This entry lists 10 crystals of space group Cm that contain antimony together with their lattice parameter c, lattice parameter b and mean nearest-neighbour distance, which I obtained from PBEsol calculations in the unnamed code.

\begin{tabular}{lrrr}
\hline
crystal & c (Å) & b (Å) & mean nearest-neighbour distance (Å) \\
\hline
AlSb & 7.428 & 3.16 & 2.7489 \\
Ga4SbAs3 & 7.048 & 4.07 & 2.4750 \\
In6Sb3PN2 & 7.202 & 4.11 & 2.4223 \\
Ga2SbAs & 7.187 & 4.15 & 2.5081 \\
Ga4Sb3As & 7.324 & 4.23 & 2.5543 \\
AlGaInSb3 & 6.257 & 4.43 & 2.6771 \\
In6Sb3As2P & 7.682 & 4.43 & 2.6565 \\
In6Bi2Sb3P & 7.921 & 4.58 & 2.7456 \\
Sr2Mg3CdBi2Sb2 & 8.204 & 4.74 & 2.9838 \\
Sr2MgCd3Bi2Sb2 & 8.212 & 4.75 & 2.9849 \\
\hline
\end{tabular}

The lattice parameter b ranges from 3.16 Å for AlSb to 4.75 Å for Sr2MgCd3Bi2Sb2. There is a tendency for the lattice parameter b to be larger in crystals whose lattice parameter c is larger, but it does not hold for every pair. AlSb does not fit this: its lattice parameter c is larger than that of AlGaInSb3 (7.428 Å against 6.257 Å), yet its lattice parameter b is smaller (3.16 Å against 4.43 Å). Mean lattice parameter b: 4.69 Å over the 3 crystals that contain bismuth, 4.08 Å over the rest.